Calculated longitudinal speed of sound, linear thermal expansion coefficient at 300 K and volume per atom of crystals that contain yttrium

Calculations with PBEsol in Quantum ESPRESSO 7.5 gave longitudinal speed of sound, linear thermal expansion coefficient at 300 K and volume per atom for 16 crystals that contain yttrium. The results are listed below. The column for mean atomic mass is not a result of the calculations. It is taken from the formula.

```json
[
  {"crystal": "YPO4", "structure": "I4_1/amd", "longitudinal speed of sound (km/s)": 7.345, "linear thermal expansion at 300 K (×10⁻⁶/K)": 4.58, "mean atomic mass (u)": 30.6, "volume per atom (Å³)": 11.88},
  {"crystal": "Y3ScS4", "structure": "Pm-3m", "longitudinal speed of sound (km/s)": 6.049, "linear thermal expansion at 300 K (×10⁻⁶/K)": 11.99, "mean atomic mass (u)": 55.0, "volume per atom (Å³)": 19.62},
  {"crystal": "RbYS2", "structure": "R-3m", "longitudinal speed of sound (km/s)": 4.759, "linear thermal expansion at 300 K (×10⁻⁶/K)": 14.39, "mean atomic mass (u)": 59.6, "volume per atom (Å³)": 26.41},
  {"crystal": "Y2PS", "structure": "P4/mmm", "longitudinal speed of sound (km/s)": 6.276, "linear thermal expansion at 300 K (×10⁻⁶/K)": 9.60, "mean atomic mass (u)": 60.2, "volume per atom (Å³)": 21.13},
  {"crystal": "Y2SeS", "structure": "P4/mmm", "longitudinal speed of sound (km/s)": 5.192, "linear thermal expansion at 300 K (×10⁻⁶/K)": 12.43, "mean atomic mass (u)": 72.2, "volume per atom (Å³)": 21.68},
  {"crystal": "Y3PbS4", "structure": "Pm-3m", "longitudinal speed of sound (km/s)": 5.020, "linear thermal expansion at 300 K (×10⁻⁶/K)": 13.91, "mean atomic mass (u)": 75.3, "volume per atom (Å³)": 21.62},
  {"crystal": "YAlAg2", "structure": "Heusler", "longitudinal speed of sound (km/s)": 4.138, "linear thermal expansion at 300 K (×10⁻⁶/K)": 16.46, "mean atomic mass (u)": 82.9, "volume per atom (Å³)": 19.11},
  {"crystal": "YRh", "structure": "CsCl type", "longitudinal speed of sound (km/s)": 4.570, "linear thermal expansion at 300 K (×10⁻⁶/K)": 9.48, "mean atomic mass (u)": 95.9, "volume per atom (Å³)": 19.38},
  {"crystal": "YAg", "structure": "CsCl type", "longitudinal speed of sound (km/s)": 4.027, "linear thermal expansion at 300 K (×10⁻⁶/K)": 12.93, "mean atomic mass (u)": 98.4, "volume per atom (Å³)": 22.98},
  {"crystal": "YInPd2", "structure": "Heusler", "longitudinal speed of sound (km/s)": 4.233, "linear thermal expansion at 300 K (×10⁻⁶/K)": 15.20, "mean atomic mass (u)": 104.1, "volume per atom (Å³)": 18.69},
  {"crystal": "YCu2Pb", "structure": "Heusler", "longitudinal speed of sound (km/s)": 3.654, "linear thermal expansion at 300 K (×10⁻⁶/K)": 17.76, "mean atomic mass (u)": 105.8, "volume per atom (Å³)": 18.33},
  {"crystal": "YSn3", "structure": "Cu3Au type", "longitudinal speed of sound (km/s)": 3.579, "linear thermal expansion at 300 K (×10⁻⁶/K)": 18.51, "mean atomic mass (u)": 111.3, "volume per atom (Å³)": 24.96},
  {"crystal": "Y3MgTl2", "structure": "P-3m1", "longitudinal speed of sound (km/s)": 3.651, "linear thermal expansion at 300 K (×10⁻⁶/K)": 13.98, "mean atomic mass (u)": 116.6, "volume per atom (Å³)": 25.90},
  {"crystal": "CsYTe2", "structure": "R-3m", "longitudinal speed of sound (km/s)": 3.169, "linear thermal expansion at 300 K (×10⁻⁶/K)": 16.18, "mean atomic mass (u)": 119.3, "volume per atom (Å³)": 37.75},
  {"crystal": "YAu", "structure": "CsCl type", "longitudinal speed of sound (km/s)": 3.627, "linear thermal expansion at 300 K (×10⁻⁶/K)": 13.39, "mean atomic mass (u)": 142.9, "volume per atom (Å³)": 22.32},
  {"crystal": "YAu2", "structure": "I4/mmm", "longitudinal speed of sound (km/s)": 3.612, "linear thermal expansion at 300 K (×10⁻⁶/K)": 13.15, "mean atomic mass (u)": 160.9, "volume per atom (Å³)": 20.15}
]
```

YPO4 has the highest longitudinal speed of sound in the table, 7.345 km/s. The lowest longitudinal speed of sound belongs to CsYTe2, with 3.169 km/s. Crystals with a higher mean atomic mass mostly have a lower longitudinal speed of sound. Compare Y2SeS and RbYS2. For Y2SeS, the mean atomic mass is 72.2 u, for RbYS2 it is 59.6 u. So the mean atomic mass of Y2SeS is higher. But the longitudinal speed of sound of Y2SeS, 5.192 km/s, is higher than that of RbYS2, 4.759 km/s. YAu and YSn3 likewise do not follow the tendency. For YAu, the mean atomic mass is 142.9 u. For YSn3, it is 111.3 u. The longitudinal speed of sound is 3.627 km/s for YAu and 3.579 km/s for YSn3. So YAu has the higher mean atomic mass, but its longitudinal speed of sound is higher. For the 5 crystals that contain sulfur, the longitudinal speed of sound averages 5.459 km/s. For the remaining crystals it averages 4.146 km/s.